Computed band gap and ionisation energy of films with (10-10) faces

Listed here are 15 films with (10-10) faces with their band gap and ionisation energy. These are calculated values, obtained with HSE06@PBE in GPAW 26.7.0, not measurements. The crystal structures were relaxed beforehand with r2SCAN, a different method from the one used for the values here.

```json
[
  {"crystal": "SiO2(10-10)", "crystal structure": "R32", "film": "4.6 Å", "band gap (eV)": 5.7, "ionisation energy (eV)": 8.4},
  {"crystal": "ZnO(10-10)", "crystal structure": "wurtzite", "film": "8.5 Å", "band gap (eV)": 2.7, "ionisation energy (eV)": 7.2},
  {"crystal": "MgS(10-10)", "crystal structure": "wurtzite", "film": "3.5 Å", "band gap (eV)": 4.7, "ionisation energy (eV)": 7.1},
  {"crystal": "BeS(10-10)", "crystal structure": "wurtzite", "film": "17.7 Å", "band gap (eV)": 4.5, "ionisation energy (eV)": 7.0},
  {"crystal": "AlInO3(10-10)", "crystal structure": "P6_3/mmc", "film": "8.5 Å", "band gap (eV)": 3.0, "ionisation energy (eV)": 7.0},
  {"crystal": "MgO(10-10)", "crystal structure": "wurtzite", "film": "8.6 Å", "band gap (eV)": 4.5, "ionisation energy (eV)": 6.8},
  {"crystal": "MgCd5SeS5(10-10)", "crystal structure": "P31m", "film": "12.4 Å", "band gap (eV)": 2.7, "ionisation energy (eV)": 6.7},
  {"crystal": "AlN(10-10)", "crystal structure": "wurtzite", "film": "16.2 Å", "band gap (eV)": 4.1, "ionisation energy (eV)": 6.6},
  {"crystal": "ZnSe(10-10)", "crystal structure": "wurtzite", "film": "7.0 Å", "band gap (eV)": 2.9, "ionisation energy (eV)": 6.4},
  {"crystal": "Cd2SeS(10-10)", "crystal structure": "P6_3mc", "film": "7.3 Å", "band gap (eV)": 1.9, "ionisation energy (eV)": 6.3},
  {"crystal": "CdS(10-10)", "crystal structure": "NiAs type", "film": "9.9 Å", "band gap (eV)": 1.4, "ionisation energy (eV)": 6.3},
  {"crystal": "AlAs(10-10)", "crystal structure": "wurtzite", "film": "3.5 Å", "band gap (eV)": 3.3, "ionisation energy (eV)": 6.1},
  {"crystal": "Ga2InP3(10-10)", "crystal structure": "P6_3mc", "film": "3.4 Å", "band gap (eV)": 2.8, "ionisation energy (eV)": 5.8},
  {"crystal": "GaP(10-10)", "crystal structure": "wurtzite", "film": "16.6 Å", "band gap (eV)": 2.1, "ionisation energy (eV)": 5.6},
  {"crystal": "GaAs(10-10)", "crystal structure": "wurtzite", "film": "10.3 Å", "band gap (eV)": 1.6, "ionisation energy (eV)": 5.2}
]
```

Broadly, the band gap follows the ionisation energy: a higher ionisation energy mostly goes with a larger band gap. ZnO(10-10) and AlN(10-10) show an exception. The ionisation energy is higher for ZnO(10-10) (7.2 eV, against 6.6 eV for AlN(10-10)), yet the band gap of ZnO(10-10) is smaller: 2.7 eV against 4.1 eV. A mean ionisation energy of 5.5 eV is found for the 3 crystals that contain gallium, against 6.8 eV for all other crystals in the table.